Calculated values of the minimum optical phonon frequency and bulk modulus are reported for 9 crystals that contain zinc. CP2K was used throughout, with LDA as the method.

| crystal | min. optical phonon at Γ (cm⁻¹) | bulk modulus (GPa) |
|---|---|---|
| HgZnTe2 (P3m1) | 27.1 | 49.4 |
| ZnCd3Se4 (Pm) | 32.0 | 58.8 |
| Zn2SbI (P3m1) | 32.8 | 34.9 |
| ZnPbAsP (P3m1) | 39.2 | 62.3 |
| ZnCdSe2 (P3m1) | 41.4 | 61.6 |
| Zn4Te3Se (P-43m) | 56.7 | 58.7 |
| Zn2TeSe (I-42d) | 62.5 | 62.6 |
| ScZnInO4 (R3m) | 80.8 | 169.3 |
| ZnNiSn2 (P-3m1) | 122.7 | 95.5 |

Of all entries, ZnNiSn2 shows the highest minimum optical phonon frequency (122.7 cm⁻¹) and HgZnTe2 the lowest (27.1 cm⁻¹). A tendency for the bulk modulus to be higher in crystals whose minimum optical phonon frequency is higher can be seen in the table. An exception is found for Zn4Te3Se and ZnPbAsP. The minimum optical phonon frequency of Zn4Te3Se is higher (56.7 cm⁻¹ against 39.2 cm⁻¹), yet its bulk modulus is lower (58.7 GPa against 62.3 GPa).